## Formation energies of crystals that contain calcium

Here are 8 crystals that contain calcium together with their formation energies. These values are calculated, not measured: the method is PBE, and the program is VASP. The mean atomic mass is not a result of the calculations. It follows directly from the chemical formula.

\begin{tabular}{lrrr}
\hline
crystal & structure & mean atomic mass (u) & formation energy (eV/atom) \\
\hline
Ca3Zn2O5 & R-3m & 33 & -2.261 \\
CaMn2Se4 & spinel & 67 & -0.734 \\
Ca3ZnCu2O6 & P2/m & 34 & -1.861 \\
CaGaGeH & P3m1 & 46 & -0.427 \\
CaCoHg & Pmc2\_1 & 100 & -0.024 \\
CaCoAgAs2 & I-4m2 & 71 & -0.325 \\
SrCa2MgGe2 & Pmn2\_1 & 56 & -0.493 \\
CaGa4O7 & C2/c & 36 & -2.091 \\
\hline
\end{tabular}

There is a clear tendency here: where the mean atomic mass is higher, the formation energy is usually higher too. Compare CaMn2Se4 and CaGaGeH. CaMn2Se4 has the higher mean atomic mass, 67 u against 46 u. But its formation energy, -0.734 eV/atom, is lower than the -0.427 eV/atom of CaGaGeH.

Reading down the formation energy column, CaCoHg has the highest value at -0.024 eV/atom, and Ca3Zn2O5 has the lowest at -2.261 eV/atom. Among the crystals, 3 contain oxygen. Their formation energy averages -2.071 eV/atom, and that of the other crystals averages -0.401 eV/atom.